**Surface energy and mean nearest-neighbour distance across films with (11-20) faces**

This table gives calculated surface energy and mean nearest-neighbour distance for 14 films with (11-20) faces. The calculations used PET-OMat-S and were run in UPET.

\begin{tabular}{lrrrr}
\hline
crystal & crystal structure & film & surface energy (J/m²) & mean nearest-neighbour distance (Å) \\
\hline
Pb5TeSe4(11-20) & R-3m & 8.7 Å & 0.2 & 2.914 \\
InAu2BiSb2(11-20) & R3m & 7.0 Å & 0.3 & 2.769 \\
MnCoPb(11-20) & P6\_3/mmc & 6.7 Å & 0.8 & 2.639 \\
Al3SbAs2(11-20) & P3m1 & 8.3 Å & 0.6 & 2.496 \\
AlCu(11-20) & WC type & 4.1 Å & 1.3 & 2.471 \\
GaInAsP(11-20) & R3m & 12.4 Å & 0.6 & 2.444 \\
Al2SbP(11-20) & P3m1 & 10.2 Å & 0.4 & 2.435 \\
TiS(11-20) & WC type & 8.1 Å & 1.4 & 2.431 \\
Fe3Ge2(11-20) & P-6m2 & 5.9 Å & 1.5 & 2.404 \\
Al2Ga2AsP3(11-20) & R3m & 9.8 Å & 0.8 & 2.374 \\
Al3AsP2(11-20) & P3m1 & 5.9 Å & 0.8 & 2.370 \\
ZrTiC2(11-20) & R-3m & 8.0 Å & 3.1 & 2.145 \\
SiPbC2(11-20) & P3m1 & 3.4 Å & 0.8 & 1.923 \\
SiC(11-20) & R-3m & 4.6 Å & 2.4 & 1.637 \\
\hline
\end{tabular}

As a rule, a higher surface energy comes with a smaller mean nearest-neighbour distance here, with some exceptions. MnCoPb(11-20) and Al2SbP(11-20) run the other way. The surface energy of MnCoPb(11-20), at 0.8 J/m², is higher than the 0.4 J/m² of Al2SbP(11-20), yet the mean nearest-neighbour distance of MnCoPb(11-20) is larger, at 2.639 Å against 2.435 Å. Fe3Ge2(11-20) and SiPbC2(11-20) break the pattern too. With 1.5 J/m², Fe3Ge2(11-20) has the higher surface energy of the two, while SiPbC2(11-20) has 0.8 J/m². Even so, Fe3Ge2(11-20) has the larger mean nearest-neighbour distance: 2.404 Å, compared with 1.923 Å for SiPbC2(11-20). Of all entries, Pb5TeSe4(11-20) has the largest mean nearest-neighbour distance (2.914 Å) and SiC(11-20) the smallest mean nearest-neighbour distance (1.637 Å).